Computed Poisson's ratio and longitudinal speed of sound for crystals of three elements

Here we compare 9 crystals of three elements by their Poisson's ratio and longitudinal speed of sound. Every value comes from an EAM calculation in LAMMPS 22 Jul 2025.

| crystal | Poisson's ratio | longitudinal speed of sound (km/s) |
|---|---|---|
| Zr2FePd3 (R-3m) | 0.36 | 5.52 |
| Co2Ni9Pt (P4/mmm) | 0.32 | 5.27 |
| FeCoNi (Amm2) | 0.34 | 5.12 |
| TiAlCu (Imma) | 0.35 | 5.10 |
| TiTaMo (P3m1) | 0.32 | 5.01 |
| Co3Ni3Pt (R3m) | 0.34 | 4.84 |
| Co6PdPt (P4/mmm) | 0.36 | 4.83 |
| TaPt2W5 (P-4m2) | 0.31 | 4.81 |
| FeCo3Pt2 (P3m1) | 0.38 | 4.42 |

The Poisson's ratio and the longitudinal speed of sound show no clear relation in this table. FeCo3Pt2 has the highest Poisson's ratio in the table, 0.38, while TaPt2W5 has the lowest, 0.31. The mean Poisson's ratio reaches 0.36 in the 3 crystals that contain iron and 0.33 in the remaining crystals.